**The lattice parameter b and shear modulus of crystals of space group Pm that contain boron**

The table below lists the lattice parameter b and shear modulus of 12 crystals of space group Pm that contain boron, all calculated with SevenNet-l3i5 in SevenNet.

```
crystal	b (Å)	shear modulus (GPa)
AlGa2BAs2N2	3.42	25.6
CoNi2RuB4	3.06	69.0
NdCoNi2B4	3.15	74.3
CrCoNi2B4	2.96	86.0
Fe3Ni5B4	4.19	86.5
MnCoNi2B4	3.01	91.4
Fe5Ni3B4	4.20	92.8
Mn2FeCoB4	2.96	95.9
Fe3CoB4	3.00	96.0
CrFeCoMo3B4	3.18	111.7
Cr3FeCoMoB4	3.08	127.9
MnW3B8	3.00	128.1
```

The lattice parameter b and the shear modulus do not appear to be related in any systematic way here.